The following table gives the work function and density of states near the Fermi level for 11 films with (001) faces. The values are results of r2SCAN calculations run in VASP. All calculations used structures that had previously been relaxed with LDA.

```
crystal,crystal structure,film,work function (eV),DOS within 0.2 eV of the Fermi level (states/eV per atom)
Ba2IrO4(001),I4/mmm,6.5 Å,2.1,0.5
TiN(001),rock salt,8.3 Å,2.6,0.5
MoO2(001),P4_2/mnm,5.4 Å,4.0,0.2
ZrTiAg(001),–,"12 Å, Zr at the surface",4.1,1.0
Ti2Ag(001),I4/mmm,5.9 Å,4.1,2.0
MgAg2(001),Immm,4.4 Å,4.1,0.3
Ag(001),fcc,12.0 Å,4.2,0.2
Co4Cu(001),Immm,6.1 Å,4.3,0.8
RhSn(001),P2_13,7.6 Å,4.5,0.6
Co3Ni2Si10(001),C2/m,8.0 Å,5.2,0.5
SeS(001),P4/mmm,13.7 Å,5.2,0.4
```

For the crystals considered here, the density of states near the Fermi level and the work function vary largely independently of each other.